## Calculated work function and density of states near the Fermi level across films with (110) faces that contain tin

We calculated the work function and density of states near the Fermi level of 8 films with (110) faces that contain tin. The method was PBE, and the program was Quantum ESPRESSO. The results fill the table below.

\begin{tabular}{lrrrr}
\hline
crystal & crystal structure & film & work function (eV) & DOS within 0.2 eV of the Fermi level (states/eV per atom) \\
\hline
Al3Ni5Sn2(110) & – & 10 Å, Sn at the surface & 4.2 & 0.5 \\
MgNi2Sn(110) & Heusler & 8.7 Å & 4.1 & 0.6 \\
Al3Cu5Sn2(110) & – & 10 Å, Sn at the surface & 3.9 & 0.3 \\
Ni3Sn4(110) & C2/m & 7.7 Å & 4.4 & 0.7 \\
IrSn4(110) & Ccce & 5.6 Å & 4.3 & 0.6 \\
Ni3Sn2Sb2(110) & C2/m & 7.7 Å & 4.4 & 0.6 \\
Sn(110) & I4/mmm & 15.1 Å & 4.0 & 0.5 \\
InAuSn(110) & I4mm & 4.7 Å & 4.2 & 0.5 \\
\hline
\end{tabular}

The 4 crystals that contain nickel have a mean work function of 4.3 eV. The others average 4.1 eV. Crystals with a larger work function mostly have a higher density of states near the Fermi level as well. The rule is not strict, though. The tendency does not hold for Al3Ni5Sn2(110) and MgNi2Sn(110). With 4.2 eV against 4.1 eV, Al3Ni5Sn2(110) has the larger work function, but with 0.5 states/eV per atom against 0.6 states/eV per atom, its density of states near the Fermi level is lower.